### Computed band gaps for crystals that contain magnesium

The table lists the band gaps of 8 crystals that contain magnesium, calculated with PBE in GPAW. The crystal structures had been relaxed beforehand with a different method, r2SCAN. The mean atomic mass is not a result of the calculations but follows from the formula.

```
crystal	structure	mean atomic mass (u)	band gap (eV)
MgSnO2	Imma	43.8	1.74
MgHg3	Cu3Au type	156.5	0.00
MgSnO2	P4_2mc	43.8	1.07
MgRh6P4	P-6m2	69.6	0.00
Mg3CdO4	Pm-3m	31.2	1.16
MgTi2ZnO6	C2/c	28.1	3.47
MgGeN2	R-3m	31.2	2.49
MgTe	wurtzite	76.0	2.34
```

Most crystals with a larger band gap show a lower mean atomic mass. The tendency does not hold for MgTe and MgSnO2 (P4_2mc). Although MgTe has a larger band gap, 2.34 eV against 1.07 eV, its mean atomic mass of 76.0 u is higher than the 43.8 u of MgSnO2 (P4_2mc).